For 17 vanadium-doped crystals we compute the change in volume per atom, density of states near the Fermi level and substitution energy with r2SCAN, using the unnamed code, and collect the results in the table below.

| crystal | crystal structure | defect | change in volume (%) | DOS within 0.4 eV of the Fermi level (states/eV per atom) | substitution energy (eV) |
|---|---|---|---|---|---|
| Ti2NbN3 | I4/mmm | V-doped, cell of 30 atoms | -1.4 | 0.44 | -0.1 |
| TiTaC2 | R-3m | V-doped, cell of 32 atoms | -1.2 | 0.30 | 0.6 |
| Ta2Nb2C3 | R3m | V-doped, cell of 28 atoms | -1.0 | 0.33 | 0.4 |
| W2B | I4/mcm | V-doped, cell of 24 atoms | -0.9 | 0.50 | -0.8 |
| NbRu3 | Cu3Au type | V-doped, cell of 32 atoms | -0.9 | 1.04 | 0.3 |
| Ta2Ni3 | P4/nmm | V-doped, cell of 40 atoms | -0.9 | 0.48 | 0.5 |
| Al | I4/mmm | V-doped, cell of 36 atoms | -0.8 | 0.40 | -0.6 |
| Ti3Al8W | Amm2 | V-doped, cell of 36 atoms | -0.8 | 0.48 | 0.8 |
| Ta15W | Pm-3m | V-doped, cell of 32 atoms | -0.8 | 1.22 | 0.3 |
| TiAg | P4/nmm | V-doped, cell of 32 atoms | -0.8 | 0.60 | 0.7 |
| HfW2 | cubic Laves | V-doped, cell of 24 atoms | -0.8 | 0.45 | 0.0 |
| NbB2 | P6/mmm | V-doped, cell of 54 atoms | -0.7 | 0.34 | 0.2 |
| WMoN2 | P-3m1 | V-doped, cell of 36 atoms | -0.7 | 0.45 | -2.0 |
| WB2 | P6_3/mmc | V-doped, cell of 48 atoms | -0.6 | 0.26 | -1.4 |
| Zr2Ti3N5 | R-3m | V-doped, cell of 40 atoms | -0.4 | 0.39 | 1.7 |
| TiTaCN | R3m | V-doped, cell of 52 atoms | -0.3 | 0.32 | 1.4 |
| Ru | hcp | V-doped, cell of 36 atoms | -0.1 | 0.79 | -0.6 |

V-doped Zr2Ti3N5 shows the highest substitution energy in the table (1.7 eV), while V-doped WMoN2 shows the lowest (-2.0 eV). In this table the substitution energy and the density of states near the Fermi level show no clear relation. If we separate the 6 crystals that contain titanium from the rest, their mean substitution energy is 0.8 eV, against -0.3 eV for the remainder. All defects here carry no charge. Their energies assume that atoms are exchanged with the pure elements.